# Band gap and electron affinity for a set of sheets that contain lead

For 11 sheets that contain lead, I calculated the band gap and electron affinity with HSE06@PBE in GPAW. The results are in the table below. The crystal structures had been relaxed beforehand with rev-vdW-DF2.

| crystal | form | band gap (eV) | electron affinity (eV) |
|---|---|---|---|
| SnPbO2 | single layer | 3.404 | 1.929 |
| PbC2O4 | 2 layers | 4.354 | 2.323 |
| PbSeO3 | 2 layers | 4.406 | 2.340 |
| Sn2PbO3 | 2 layers | 2.116 | 2.868 |
| Pb3SO6 | single layer | 3.740 | 3.011 |
| PbSe | 4 layers | 1.355 | 3.399 |
| PbBrF | single layer | 3.968 | 3.877 |
| SnPbBr4 | single layer | 3.060 | 3.969 |
| PbIF | single layer | 3.126 | 3.990 |
| PbCl2 | parallel, Cl over Pb | 3.993 | 3.993 |
| PbBr2 | parallel, Br over Pb | 3.500 | 4.005 |

Across these crystals, the band gap and the electron affinity vary without any clear relation to each other. Of the crystals in the table, PbBr2 has the largest electron affinity, at 4.005 eV, and SnPbO2 has the smallest electron affinity, at 1.929 eV.